## Data on band gaps for crystals that contain scandium

Calculations with PBE in GPAW 26.7.0 supplied the band gaps shown here for 13 crystals that contain scandium. Before the calculations, each structure was relaxed with LDA. Only the formula is needed for the mean atomic mass, so it is not a result of the calculations.

\begin{tabular}{lrrr}
\hline
crystal & structure & mean atomic mass (u) & band gap (eV) \\
\hline
ScGaIn4N6 & P3m1 & 54.83 & 0.474 \\
Y6ScInN8 & C2/m & 50.33 & 0.515 \\
ScIn3O6 & R3 & 48.54 & 2.389 \\
Y6ScGaN8 & C2/m & 47.51 & 0.312 \\
ScGaIn2O6 & R3 & 44.03 & 2.674 \\
ScGa2InO6 & R3 & 39.52 & 3.089 \\
ScVSi2 & Pmn2\_1 & 38.02 & 0.000 \\
Sc3AlN & Pm-3m & 35.17 & 0.000 \\
MgSc & CsCl type & 34.63 & 0.000 \\
YSc5N6 & P-3m1 & 33.14 & 0.000 \\
SrSc2TiO6 & R3 & 32.14 & 3.582 \\
ScAlO3 & R-3 & 23.99 & 4.603 \\
ScAl2BN4 & P3m1 & 20.72 & 2.066 \\
\hline
\end{tabular}

Crystals that contain oxygen, 5 in all, reach a mean band gap of 3.267 eV. The remaining ones come to 0.421 eV. Here, band gap and mean atomic mass show no consistent connection.